# Density of states near the Fermi level, mean nearest-neighbour distance and formation energy for a set of crystals of four elements

The table lists the density of states near the Fermi level, mean nearest-neighbour distance and formation energy of 8 crystals of four elements, calculated with PBE+D3(BJ) in VASP 6.6.1.

```
crystal             DOS within 0.2 eV of the Fermi level (states/eV per atom)  mean nearest-neighbour distance (Å)  formation energy (eV/atom)
Sc4Te4SeS (C2/m)                                                         0.16                                2.768                       -1.39
ZrTiTe2Se2 (Pm)                                                          0.32                                2.651                       -1.00
ZrPt2Te5Se (P3m1)                                                        0.31                                2.718                       -0.61
AlIn2Pd3I2 (I-4m2)                                                       0.27                                2.821                       -0.46
NbAlSb2Cl2 (P2/m)                                                        0.61                                2.630                       -0.39
VSbP2Br2 (P-6m2)                                                         0.56                                2.641                       -0.27
GaSbTeSe2 (C2/m)                                                         0.31                                2.710                       -0.24
AlCuNCl (R3m)                                                            0.47                                2.012                       -0.03
```

Crystals with a larger mean nearest-neighbour distance mostly have a lower density of states near the Fermi level. Compare AlIn2Pd3I2 and Sc4Te4SeS: the mean nearest-neighbour distance is 2.821 Å against 2.768 Å, so larger for AlIn2Pd3I2, but the density of states near the Fermi level of AlIn2Pd3I2, 0.27 states/eV per atom, is higher than the 0.16 states/eV per atom of Sc4Te4SeS.